**Crystals of space group R3: band gap, volume per atom and density**

21 crystals of space group R3 listed. Their band gap, volume per atom and density were calculated with PBEsol, run in VASP.

| crystal | band gap (eV) | volume per atom (Å³) | density (g/cm³) |
|---|---|---|---|
| CaMgSiCO6 | 4.1 | 11.46 | 2.91 |
| Ti2GaCuS6 | 0.2 | 17.20 | 4.07 |
| SnSbPS6 | 0.0 | 20.66 | 4.14 |
| Na2TiMoO6 | 2.0 | 11.24 | 4.22 |
| Sc3Al4GaO12 | 4.6 | 9.62 | 4.35 |
| Sc2AlInSe6 | 0.7 | 23.28 | 5.03 |
| AlGa5Sb3As3 | 0.0 | 25.74 | 5.19 |
| ZnCdSi2O6 | 3.0 | 9.81 | 5.59 |
| MgZn3Cd2O6 | 0.6 | 13.19 | 5.68 |
| AlIn5N6 | 0.3 | 14.51 | 6.53 |
| Cu2GeSnO6 | 0.0 | 10.33 | 6.66 |
| Ce2SnPbO6 | 1.2 | 16.21 | 7.19 |
| LiSn2BiO6 | 2.0 | 12.59 | 7.24 |
| Lu3Al4InO12 | 3.2 | 10.08 | 7.74 |
| LaLu2AlO6 | 3.8 | 12.98 | 7.83 |
| Pd4Sb4TeSe3 | 0.0 | 21.56 | 8.20 |
| Pd4Sb4Te3Se | 0.0 | 22.68 | 8.39 |
| ZnSiBi2O6 | 2.9 | 11.43 | 8.83 |
| Pt3Se4S2 | 0.0 | 19.08 | 9.33 |
| InAg4Bi | 0.0 | 20.10 | 10.40 |
| Al4CoPt3 | 0.0 | 13.84 | 11.28 |

Volume per atom runs from 9.62 Å³ for Sc3Al4GaO12 up to 25.74 Å³ for AlGa5Sb3As3. Volume per atom and band gap tend to move in opposite directions here. There are exceptions. Not all pairs follow. For Ce2SnPbO6, volume per atom is 16.21 Å³ and band gap is 1.2 eV. For Cu2GeSnO6, volume per atom is 10.33 Å³ and band gap is 0.0 eV. So the larger volume per atom comes with the larger band gap here. Another exception: Sc2AlInSe6 against Al4CoPt3. The volume per atom of Sc2AlInSe6 is larger, 23.28 Å³ against 13.84 Å³. Its band gap is still larger, 0.7 eV against 0.0 eV. Average volume per atom: 22.66 Å³ over the 4 crystals that contain antimony, 13.94 Å³ over all others. Volume per atom is almost equal for CaMgSiCO6 and Na2TiMoO6, at 11.46 Å³ and 11.24 Å³. But band gap is 4.1 eV for CaMgSiCO6 and 2.0 eV for Na2TiMoO6.